### Table of band gaps for crystals of three elements

Using VASP and HSE06, the band gaps were calculated for 9 crystals of three elements, as listed in the table below. Before these calculations, all structures had been relaxed with r2SCAN. Unlike the other columns, the mean atomic mass is not computed but simply read off from the formula.

```
crystal,structure,mean atomic mass (u),band gap (eV)
Nb4CN3,Cmmm,53,0.00
SiP2C,P1,26,0.42
TaNbN2,P4/mmm,75,0.00
Rb2Ni3S4,Fmmm,53,2.27
Mg5HgO6,P4/mmm,35,0.00
MgCd3O4,Amm2,53,1.70
MgTa2O6,C2/m,54,6.03
YTaO4,Cmmm,56,4.25
Be2SeS,I-42d,32,3.72
```

Splitting the table helps here: 3 crystals contain tantalum, with a mean band gap of 3.43 eV, against 1.35 eV for the others. Knowing the band gap of a crystal in this table tells you little about its mean atomic mass.